The table lists 13 crystals of three elements with their mean nearest-neighbour distance, elastic constant C13 and shear modulus, calculated with PET-OMat-S in UPET. The mean atomic mass is not a calculated result. It follows from the formula.

| crystal | mean atomic mass (u) | mean nearest-neighbour distance (Å) | C13 (GPa) | shear modulus (GPa) |
|---|---|---|---|---|
| VWB4 (P-6m2) | 46.3 | 1.9063 | 169 | 218.37 |
| ZrTi4N5 (I4/m) | 35.3 | 2.1014 | 138 | 141.49 |
| Al5Rh4Ir (P4/m) | 73.9 | 2.5957 | 146 | 94.31 |
| Al3NiRu (I4mm) | 48.1 | 2.5310 | 102 | 89.82 |
| NbGa2Ni9 (P4/mmm) | 63.4 | 2.5262 | 152 | 89.65 |
| TiNi9Mo2 (R3m) | 64.0 | 2.5117 | 136 | 80.12 |
| TiAl10W (P312) | 41.8 | 2.7715 | 63 | 76.35 |
| ZnSiO3 (R-3) | 28.3 | 1.8334 | 80 | 59.68 |
| VCo2Si6 (P-3m1) | 37.5 | 2.3270 | 102 | 58.12 |
| ZrTaSi2 (P4/mmm) | 82.1 | 2.6251 | 40 | 53.10 |
| Cu4Ag3Pt (R3m) | 96.6 | 2.6270 | 83 | 38.56 |
| Ta2NbP3 (P-62c) | 91.3 | 2.4369 | 117 | 37.81 |
| ScAlBi2 (R3m) | 122.5 | 2.8208 | 28 | 6.39 |

VWB4 has the highest elastic constant C13 (169 GPa) and ScAlBi2 the lowest elastic constant C13 (28 GPa). The elastic constant C13 and the shear modulus tend to increase together. An exception is Ta2NbP3: its elastic constant C13 is higher than that of TiAl10W (117 GPa against 63 GPa), yet its shear modulus is lower (37.81 GPa against 76.35 GPa). Averaged over the 3 crystals that contain silicon, the elastic constant C13 is 74 GPa. Over the remaining crystals it is 113 GPa.